**Calculated electron affinity, mean nearest-neighbour distance and surface energy of films that contain magnesium**

Using the unnamed code, I obtained the electron affinity, mean nearest-neighbour distance and surface energy of 6 films that contain magnesium at the HSE06 level. These calculated values are listed in the table.

```
crystal,crystal structure,film,electron affinity (eV),mean nearest-neighbour distance (Å),surface energy (J/m²)
Mg2V2O7(110),C2/m,10.1 Å,4.0,1.75,0.49
Mg2Zn2HgSe5(100),I-4m2,6.2 Å,3.7,2.49,0.39
Sr2MgSb2(100),Cmc2_1,7.1 Å,3.3,2.99,0.79
Mg2SbN3(100),Cmc2_1,10.3 Å,2.8,1.98,1.34
BaMg2As2(11-20),P-3m1,11.2 Å,2.7,2.77,0.72
MgSiO3(110),Cmcm,5.2 Å,2.5,1.75,0.93
```

Crystals with a higher surface energy tend to have a smaller electron affinity, although the trend is not strict. The trend breaks down for Mg2V2O7(110) relative to Mg2Zn2HgSe5(100). Its surface energy is higher, at 0.49 J/m² against 0.39 J/m², but its electron affinity is larger, at 4.0 eV against 3.7 eV. Of the crystals in the table, Mg2SbN3(100) has the highest surface energy, 1.34 J/m², and Mg2Zn2HgSe5(100) has the lowest, 0.39 J/m².